We calculated the maximum atomic spin moment and maximum gap near the Fermi level of 11 silver-doped crystals with r2SCAN, using VASP, and collected the results in the table below. Relaxation of the structures was done separately, with PBEsol.

```
crystal      crystal structure                                                                defect  max. spin moment of an atom (μB)  max. gap near the Fermi level (eV)
Cs2Mg2I3Br3              P-6m2                                            Ag-doped, cell of 30 atoms                              0.19                                3.89
Mg4H7F                    Amm2                                            Ag-doped, cell of 24 atoms                              0.27                                2.80
SrCdF4                    R-3m                                            Ag-doped, cell of 24 atoms                              0.60                                2.76
HfSiO4                   F-43m                                            Ag-doped, cell of 24 atoms                              0.20                                2.48
Cs2HgS2                   Pbam                                            Ag-doped, cell of 30 atoms                              0.23                                2.29
SiGeO4                  C222_1                                            Ag-doped, cell of 24 atoms                              0.21                                2.11
CdHClO                  P6_3mc                                            Ag-doped, cell of 32 atoms                              0.41                                2.02
GeO2                      Pbcn                                            Ag-doped, cell of 24 atoms                              0.36                                1.28
Cs2PdF6                  Fm-3m                                            Ag-doped, cell of 36 atoms                              0.43                                1.25
MnO                       R-3m  Ag-doped, −3.6% biaxial strain in the (0001) plane, cell of 28 atoms                              4.43                                0.87
MnCuO2                     P-1                                            Ag-doped, cell of 32 atoms                              3.67                                0.78
```

Of all entries, Ag-doped Cs2Mg2I3Br3 has the largest maximum gap near the Fermi level (3.89 eV) and Ag-doped MnCuO2 the smallest maximum gap near the Fermi level (0.78 eV). As a rule, a larger maximum gap near the Fermi level comes with a smaller maximum atomic spin moment here, with some exceptions. Ag-doped SrCdF4 and Ag-doped SiGeO4 are an exception. Ag-doped SrCdF4 has a larger maximum gap near the Fermi level than Ag-doped SiGeO4 (2.76 eV and 2.11 eV), but a larger maximum atomic spin moment (0.60 μB and 0.21 μB).